Results for crystals of space group R3: elastic constant C12 and transverse speed of sound

Listed here are the elastic constant C12 and transverse speed of sound of 14 crystals of space group R3. Each value was computed with MACE-MPA-0 in MACE 0.3.16.

```
crystal     C12 (GPa)  transverse speed of sound (km/s)
CsLiBi2O6        15.8                              2.27
RbLiBi2O6        34.1                              2.39
NaSn2BiO6        97.0                              2.86
Al3Pd3PtGe       98.8                              2.43
Mg2HfSiO6       116.8                              3.93
Sc2SnPbO6       121.0                              2.95
La2LuAlO6       123.2                              2.73
Y2GaTlO6        123.4                              2.68
Sc3BiO6         124.3                              3.39
AlFe2BiO6       128.8                              3.07
Cd2SiGeO6       131.1                              2.96
CoNi2TeO6       133.4                              3.35
MgHfAl2O6       139.7                              3.98
Ti2AlGaO6       175.1                              3.79
```

Of these crystals, Ti2AlGaO6 has the highest elastic constant C12, at 175.1 GPa. CsLiBi2O6 has the lowest elastic constant C12, at 15.8 GPa. Crystals with a higher elastic constant C12 mostly have a higher transverse speed of sound too. An exception is Cd2SiGeO6. It has a higher elastic constant C12 than Mg2HfSiO6 (131.1 GPa and 116.8 GPa), yet a lower transverse speed of sound (2.96 km/s and 3.93 km/s). For elastic constant C12, Y2GaTlO6 and Sc3BiO6 are close, at 123.4 GPa and 124.3 GPa. For transverse speed of sound they are far apart, at 2.68 km/s and 3.39 km/s. The table can be split by whether the crystals contain bismuth. The 5 that do have a mean elastic constant C12 of 80.0 GPa. The others have a mean of 129.2 GPa.